Given below: work function and density of states near the Fermi level of 7 single layers. All values were calculated with PBEsol+SOC, using GPAW 26.7.0. Before these calculations, the structures had been relaxed with PBEsol.

```
crystal,work function (eV),DOS within 0.2 eV of the Fermi level (states/eV per atom)
TiTaTe2S2,4.727,0.61
ZrTaTe2S2,4.770,0.57
HfNbSe4,5.014,0.43
TaMoTe2S2,4.526,0.59
TaSnTe2S2,4.941,0.33
HfTaTe2S2,4.702,0.53
HfTaSe4,4.866,0.38
```

Density of states near the Fermi level: maximum 0.61 states/eV per atom (TiTaTe2S2), minimum 0.33 states/eV per atom (TaSnTe2S2). The density of states near the Fermi level tends to be lower where the work function is larger. TiTaTe2S2 and TaMoTe2S2 go against this. TiTaTe2S2 has the larger work function (4.727 eV against 4.526 eV), yet its density of states near the Fermi level is higher: 0.61 states/eV per atom against 0.59 states/eV per atom.